## Crystals of space group P4mm, mean nearest-neighbour distance and density of states near the Fermi level

Calculated mean nearest-neighbour distance and density of states near the Fermi level for 11 crystals of space group P4mm (LAK, VASP). The column of mean atomic mass was worked out from the formulae, not calculated.

| crystal | mean atomic mass (u) | mean nearest-neighbour distance (Å) | DOS within 0.2 eV of the Fermi level (states/eV per atom) |
|---|---|---|---|
| AlPt2Ir2As | 146 | 2.40 | 0.6 |
| Ru4BiP | 107 | 2.41 | 0.9 |
| Ni2Pt2SiGe | 101 | 2.37 | 0.1 |
| Ni2Ir2SiGe | 100 | 2.38 | 0.9 |
| Cu4SbAs | 75 | 2.56 | 0.3 |
| HfNbCr2N2 | 67 | 2.14 | 0.4 |
| NiRuSiGe | 65 | 2.51 | 0.3 |
| TiNbPb2O6 | 65 | 2.12 | 0.3 |
| NbCr2MoN2 | 53 | 2.09 | 0.4 |
| Ti2CdN2 | 47 | 2.08 | 0.5 |
| TiNbCr2N2 | 45 | 2.09 | 0.4 |

- Range of mean nearest-neighbour distance: from 2.08 Å for Ti2CdN2 up to 2.56 Å for Cu4SbAs.
- Most crystals with a larger mean nearest-neighbour distance have a higher mean atomic mass too, but the trend is not strict.
- NiRuSiGe goes against this: its mean nearest-neighbour distance is larger than that of Ni2Pt2SiGe (2.51 Å against 2.37 Å), yet its mean atomic mass of 65 u is lower than the 101 u of Ni2Pt2SiGe.

Caution: some of these crystals exist only on paper, and the calculations cannot tell which of them can be made.